Calculated volume per atom, bulk modulus and formation energy for crystals of space group Pm

Below you will find 10 crystals of space group Pm. Their volume per atom, bulk modulus and formation energy were calculated with PET-MAD-S 1.6, and UPET 0.3.1 was the program used.

| crystal | volume per atom (Å³) | bulk modulus (GPa) | formation energy (eV/atom) |
|---|---|---|---|
| AlGa2InSbAs3 | 25.68 | 59.08 | -0.3869 |
| NaLaZn3CdP4 | 20.43 | 63.63 | -0.6991 |
| MgCu3SeS3 | 19.26 | 74.13 | -0.5294 |
| AlGa2BP4 | 18.01 | 93.08 | -0.4004 |
| ZrSn2N4 | 16.52 | 99.85 | -0.4079 |
| TaSi5Ge4C2 | 16.32 | 101.19 | 0.2629 |
| ZrTi3Si4 | 15.58 | 135.37 | -0.8263 |
| Zr5HfN4 | 14.67 | 146.67 | -1.5717 |
| ZrHf4TiN4 | 13.60 | 177.57 | -1.5738 |
| NbW2CN2 | 11.24 | 289.47 | -0.4366 |

Here the order by bulk modulus is precisely the opposite of the order by volume per atom for every crystal in the table. A quick scan shows that the bulk modulus ranges from 59.08 GPa for AlGa2InSbAs3 up to 289.47 GPa for NbW2CN2. The 4 crystals that contain nitrogen have a mean bulk modulus of 178.39 GPa. For the others, the mean is 87.75 GPa.